The table below lists the minimum direct gap and layer spacing of 6 sheets that contain cadmium, all of which were calculated with r2SCAN+D3(BJ) in GPAW 26.7.0.

| crystal | form | minimum direct gap (eV) | layer spacing (Å) |
|---|---|---|---|
| CdSnS2 | 3 layers | 0.370 | 7.7092 |
| CdGeBr6 | 2 layers | 1.826 | 6.1549 |
| CdPbTe2 | 2 layers | 1.119 | 8.5867 |
| CdI2 | 2 layers | 2.990 | 6.9684 |
| CdBr2 | 2 layers | 3.736 | 6.3334 |
| CdCl2 | turned 180°, Cl over Cd | 4.466 | 5.8742 |

The layer spacing and the minimum direct gap broadly move in opposite directions, so that crystals whose layer spacing is larger usually have a smaller minimum direct gap. Not all crystals follow the trend, as CdPbTe2 and CdSnS2 show. The layer spacing is larger for CdPbTe2 (8.5867 Å versus 7.7092 Å), but the minimum direct gap of CdPbTe2, 1.119 eV, is larger than that of CdSnS2, 0.370 eV. Within the table, CdCl2 has the largest minimum direct gap, at 4.466 eV, while CdSnS2 has the smallest, at 0.370 eV.